The table covers 14 point defects in crystals that contain indium. Each row gives maximum gap near the Fermi level, substitution energy, distance to the site's neighbours and change in volume per atom as calculated with r2SCAN+rVV10, using the unnamed code.

```json
[
  {"crystal": "InCuSe2", "crystal structure": "I-42d", "defect": "Li-doped, cell of 40 atoms", "max. gap near the Fermi level (eV)": 0.3, "substitution energy (eV)": -0.23, "mean distance to neighbours (Å)": 2.4975, "change in volume (%)": -1.3},
  {"crystal": "InN", "crystal structure": "wurtzite", "defect": "Mn-doped, cell of 36 atoms", "max. gap near the Fermi level (eV)": 0.3, "substitution energy (eV)": 0.26, "mean distance to neighbours (Å)": 1.9922, "change in volume (%)": -1.3},
  {"crystal": "In3AgP2Se2", "crystal structure": "P-4m2", "defect": "Tl-doped, cell of 32 atoms", "max. gap near the Fermi level (eV)": 0.3, "substitution energy (eV)": 1.06, "mean distance to neighbours (Å)": 2.5981, "change in volume (%)": 0.4},
  {"crystal": "InCuO2", "crystal structure": "R-3m", "defect": "S-doped, cell of 28 atoms", "max. gap near the Fermi level (eV)": 0.8, "substitution energy (eV)": 2.40, "mean distance to neighbours (Å)": 2.0118, "change in volume (%)": 3.6},
  {"crystal": "InSe", "crystal structure": "P-6m2", "defect": "Y-doped, cell of 32 atoms", "max. gap near the Fermi level (eV)": 0.8, "substitution energy (eV)": -1.45, "mean distance to neighbours (Å)": 2.7893, "change in volume (%)": 1.6},
  {"crystal": "InS", "crystal structure": "Pnnm", "defect": "I-doped, cell of 32 atoms", "max. gap near the Fermi level (eV)": 0.9, "substitution energy (eV)": 1.25, "mean distance to neighbours (Å)": 3.0306, "change in volume (%)": 0.4},
  {"crystal": "AlGa2In3N6", "crystal structure": "Cm", "defect": "Si-doped, cell of 36 atoms", "max. gap near the Fermi level (eV)": 1.1, "substitution energy (eV)": -0.52, "mean distance to neighbours (Å)": 1.7948, "change in volume (%)": -0.6},
  {"crystal": "Sc2InN3", "crystal structure": "P-3m1", "defect": "C-doped, cell of 24 atoms", "max. gap near the Fermi level (eV)": 1.1, "substitution energy (eV)": 4.15, "mean distance to neighbours (Å)": 2.2866, "change in volume (%)": 1.0},
  {"crystal": "In2O3", "crystal structure": "R3m", "defect": "Ce-doped, cell of 35 atoms", "max. gap near the Fermi level (eV)": 1.3, "substitution energy (eV)": -3.73, "mean distance to neighbours (Å)": 2.1730, "change in volume (%)": 2.2},
  {"crystal": "Sc3Ga2InN6", "crystal structure": "Cm", "defect": "C-doped, cell of 24 atoms", "max. gap near the Fermi level (eV)": 1.4, "substitution energy (eV)": 4.12, "mean distance to neighbours (Å)": 2.2353, "change in volume (%)": 1.1},
  {"crystal": "YScInN3", "crystal structure": "Imm2", "defect": "Sn-doped, cell of 54 atoms", "max. gap near the Fermi level (eV)": 1.6, "substitution energy (eV)": 1.18, "mean distance to neighbours (Å)": 2.2880, "change in volume (%)": -0.2},
  {"crystal": "Mg2InAgTe4", "crystal structure": "I-42m", "defect": "Sc-doped, cell of 40 atoms", "max. gap near the Fermi level (eV)": 1.8, "substitution energy (eV)": -1.71, "mean distance to neighbours (Å)": 2.7823, "change in volume (%)": 0.0},
  {"crystal": "ScAl2In3N6", "crystal structure": "P31m", "defect": "Mg-doped, cell of 36 atoms", "max. gap near the Fermi level (eV)": 1.9, "substitution energy (eV)": -0.03, "mean distance to neighbours (Å)": 2.0603, "change in volume (%)": -1.1},
  {"crystal": "In2Si2O7", "crystal structure": "C2/m", "defect": "Ge-doped, cell of 33 atoms", "max. gap near the Fermi level (eV)": 2.3, "substitution energy (eV)": 2.75, "mean distance to neighbours (Å)": 2.1063, "change in volume (%)": -1.1}
]
```

Between the maximum gap near the Fermi level and the distance to the site's neighbours, this table shows no clear relation. The mean maximum gap near the Fermi level is 0.5 eV among the crystals that contain selenium (there are 3) and 1.3 eV among the others.